Crystals of three elements: effective electron mass and effective hole mass

Listed below are 18 crystals of three elements with their effective electron mass and effective hole mass. These are calculated values, obtained with PBEsol in the unnamed plane-wave code.

| crystal | structure | electron mass (mₑ) | hole mass (mₑ) |
|---|---|---|---|
| MoSnO5 | Pmc2_1 | 1.41 | 3.93 |
| YGaO3 | C2/m | 0.39 | 2.44 |
| SiGeO4 | P6_3 | 0.55 | 2.13 |
| Al2SnO4 | Ama2 | 0.89 | 1.66 |
| NaLiS2 | P3m1 | 0.49 | 1.42 |
| KLuTe2 | I4/mcm | 0.98 | 0.80 |
| BaHgS2 | R-3m | 0.41 | 0.79 |
| Zn3PbS4 | P3m1 | 0.64 | 0.59 |
| ScInN2 | Pmmn | 0.82 | 0.57 |
| Zn5HgS6 | P3m1 | 0.15 | 0.51 |
| Mg5HgS6 | P3m1 | 0.23 | 0.47 |
| CdZnS2 | P3m1 | 0.15 | 0.46 |
| Ba2CaAs2 | Cmc2_1 | 0.38 | 0.46 |
| CaSiP2 | I-42d | 0.53 | 0.38 |
| BeCd2Se3 | Cc | 0.12 | 0.32 |
| Al2AsP | P2_1/m | 0.19 | 0.24 |
| Cs2Ge2O3 | R-3m | 0.26 | 0.24 |
| Cd3SeS2 | Imm2 | 0.09 | 0.22 |

There is a general tendency for the effective hole mass to be larger where the effective electron mass is larger. This does not hold for ScInN2 and YGaO3. The effective electron mass of ScInN2 is larger, at 0.82 mₑ against 0.39 mₑ, but its effective hole mass is smaller, at 0.57 mₑ against 2.44 mₑ.

A further exception concerns CaSiP2 and Zn5HgS6: CaSiP2 has the larger effective electron mass of the two (0.53 mₑ against 0.15 mₑ), yet its effective hole mass is smaller than that of Zn5HgS6 (0.38 mₑ against 0.51 mₑ). In the table, MoSnO5 has the largest effective electron mass and Cd3SeS2 the smallest effective electron mass, with values of 1.41 mₑ and 0.09 mₑ respectively. Averaged over the 3 crystals that contain cadmium, the effective electron mass is 0.12 mₑ. For the remaining crystals it is 0.55 mₑ.